**Table of lattice parameter a, product of resistivity and mean free path, basal-plane Drude plasma energy and c-axis phonon-limited resistivity at 300 K: crystals of space group R3m**

This table covers 15 crystals of space group R3m. Their lattice parameter a, product of resistivity and mean free path, basal-plane Drude plasma energy and c-axis phonon-limited resistivity at 300 K come from r2SCAN calculations run in the unnamed plane-wave code.

| crystal | a (Å) | resistivity × mean free path (×10⁻¹⁶ Ω m²) | basal-plane Drude plasma energy (eV) | c-axis phonon-limited resistivity at 300 K (μΩ cm) |
|---|---|---|---|---|
| V2AlC | 2.88 | 10.986 | 4.88 | 68.35 |
| TaMoN | 2.93 | 10.348 | 4.26 | 47.71 |
| WMoGe | 2.96 | 14.437 | 4.15 | 86.79 |
| TiVCN | 2.96 | 9.501 | 5.49 | 54.99 |
| TiVMoC2 | 3.02 | 13.939 | 4.21 | 19.48 |
| GaMo2C | 3.02 | 11.222 | 5.75 | 42.77 |
| Ti2AlC | 3.05 | 19.363 | 4.27 | 89.88 |
| Ta2AlC | 3.07 | 13.796 | 5.96 | 58.39 |
| TiNbCN | 3.08 | 8.528 | 7.16 | 33.80 |
| TiTaCN | 3.08 | 8.377 | 7.50 | 27.71 |
| Nb2GaC | 3.12 | 13.021 | 5.51 | 77.01 |
| TaNbCN | 3.14 | 8.871 | 7.98 | 66.48 |
| HfTiC | 3.19 | 12.581 | 4.13 | 52.62 |
| ZrTiC | 3.22 | 14.051 | 3.96 | 48.74 |
| BaNiCu2 | 4.20 | 13.114 | 5.43 | 45.28 |

As the basal-plane Drude plasma energy increases, the product of resistivity and mean free path mostly decreases. Compare Ta2AlC with TaMoN: the basal-plane Drude plasma energy is 5.96 eV against 4.26 eV, while the product of resistivity and mean free path is 13.796 ×10⁻¹⁶ Ω m² against 10.348 ×10⁻¹⁶ Ω m², so Ta2AlC has the larger product of resistivity and mean free path despite the higher basal-plane Drude plasma energy. Split by whether they contain nitrogen, the crystals differ in mean product of resistivity and mean free path: 9.125 ×10⁻¹⁶ Ω m² for those 5, 13.651 ×10⁻¹⁶ Ω m² for the others.